## Substitution energy and change in volume per atom for a set of zinc-doped crystals

This table holds the substitution energy and change in volume per atom that I calculated for 15 zinc-doped crystals. The calculations were done with MACE-MPA-0+D3(BJ) in MACE 0.3.16.

```
crystal	crystal structure	defect	substitution energy (eV)	change in volume (%)
AlGaInP3	P3m1	Zn-doped, cell of 36 atoms	0.53	0.16
ScAlN2	R-3m	Zn-doped, cell of 32 atoms	3.50	1.49
GaIn3O6	R3	Zn-doped, cell of 40 atoms	1.99	0.81
Ga4SeS3	Cm	Zn-doped, cell of 32 atoms	0.45	0.60
AlBP2	P3m1	Zn-doped, cell of 36 atoms	0.70	-0.20
Cd2TeSe	P3m1	Zn-doped, cell of 32 atoms	-0.13	-1.37
GaCuSe2	I-42d	Zn-doped, cell of 32 atoms	0.17	0.03
GaInSe2	P-3m1	Zn-doped, −1.2% biaxial strain in the (0001) plane, cell of 32 atoms	0.59	0.12
AlIn3O6	R3	Zn-doped, cell of 40 atoms	4.73	1.89
AlInCu2O4	C2/m	Zn-doped, cell of 32 atoms	3.85	1.93
InSe	P6_3/mmc	Zn-doped, cell of 32 atoms	0.43	-0.46
ZrO2	P2_1/c	Zn-doped, cell of 24 atoms	9.74	0.60
InP	I-4m2	Zn-doped, +2% biaxial strain in the (001) plane, cell of 32 atoms	0.02	-1.31
RbAlF4	P4/mbm	Zn-doped, cell of 24 atoms	7.42	3.82
Al4TeSe2S	P3m1	Zn-doped, +0.75% biaxial strain in the (0001) plane, cell of 32 atoms	0.54	1.10
```

On the whole, a higher substitution energy goes with a larger change in volume per atom in this table. An exception is Zn-doped AlBP2: its substitution energy (0.70 eV) is higher than that of Zn-doped Ga4SeS3 (0.45 eV), yet its change in volume per atom (-0.20 %) is smaller than that of Zn-doped Ga4SeS3 (0.60 %).

Of all the crystals, Zn-doped RbAlF4 has the largest change in volume per atom, at 3.82 %, and Zn-doped Cd2TeSe has the smallest, at -1.37 %. The mean change in volume per atom is 1.46 % for the 7 crystals that contain aluminium and -0.12 % for those that do not. The pure elements serve as the source and sink of exchanged atoms, and the defects are neutral.